Using GPAW 26.7.0 with HSE06@PBE, I calculated the maximum atomic spin moment and gap between filled and empty levels of 9 point defects in crystals that contain calcium, as listed below. All structures had been relaxed with PBEsol first, and the calculations here were done on those.

```
crystal       crystal structure                                                                        defect  max. spin moment of an atom (μB)  gap between filled and empty levels (eV)
CaB2H8                   P4_2/m                                                                      12.5% Zn                              0.11                                       1.1
CaCl2                      Pnnm                                                                         25% S                              0.43                                       1.8
CaBr2                      Pnnm                                                    Se-doped, cell of 24 atoms                              0.35                                       2.0
Ca4Sb2Se                  P-6m2                                                                      12.5% Sn                              0.04                                       0.8
CaLi2GeSO3                   Cm                                                    Sb-doped, cell of 32 atoms                              0.17                                       1.1
CaPbF4                   P2_1/m                                                                       6.25% O                              0.25                                       1.4
Ca2BrN                     R-3m  Br interstitial, +2.25% biaxial strain in the (0001) plane, cell of 29 atoms                              0.25                                       2.7
Na3Ca2LiI2N2               Fmmm                                                    Sb-doped, cell of 30 atoms                              0.16                                       1.1
CaCN2                      R-3m         C vacancy, −0.5% biaxial strain in the (0001) plane, cell of 31 atoms                              0.28                                       2.4
```

- The gap between filled and empty levels ranged from 0.8 eV for Ca4Sb2Se with 12.5% Sn up to 2.7 eV for the Br interstitial in Ca2BrN.
- Crystals with a larger gap between filled and empty levels mostly had a larger maximum atomic spin moment as well.
- One exception was the Br interstitial in Ca2BrN: its gap between filled and empty levels was larger than that of CaCl2 with 25% S (2.7 eV against 1.8 eV), yet its maximum atomic spin moment was smaller (0.25 μB against 0.43 μB).